Here are Young's modulus, volume per atom and Debye temperature for 9 crystals of 5 elements. All values come from PET-MAD-S 1.6+D3(BJ) calculations run in UPET 0.3.1.

```
crystal	Young's modulus (GPa)	volume per atom (Å³)	elastic Debye temperature (K)
Sc4AlGa2InN8 (Cm)	328.27	10.469	728
Sc4AlGaIn2N8 (Cm)	336.09	10.848	713
V4AlGaBi2O16 (P1)	112.54	11.300	400
Zr2Zn4SiGeN8 (P1)	186.14	11.990	513
AlGaIn2As2P2 (Fmm2)	90.17	23.840	316
Mg2Cd2TeSeS2 (Pm)	43.77	26.732	219
Ga2In2Sb2AsP (P1)	76.58	27.216	258
Cd2Cu3AgGe2Te8 (C2)	48.05	28.977	187
Cd2CuAg3Ge2Te8 (C2)	38.49	30.762	164
```

The volume per atom runs from 10.469 Å³ for Sc4AlGa2InN8 up to 30.762 Å³ for Cd2CuAg3Ge2Te8. There is a general tendency for a larger volume per atom to come with a lower Debye temperature. Zr2Zn4SiGeN8 and V4AlGaBi2O16 don't fit this. The volume per atom of Zr2Zn4SiGeN8 is larger (11.990 Å³ vs. 11.300 Å³), but its Debye temperature of 513 K is higher than the 400 K of V4AlGaBi2O16. On average, the volume per atom is 11.102 Å³ for the 3 crystals that contain nitrogen and 24.805 Å³ for the others.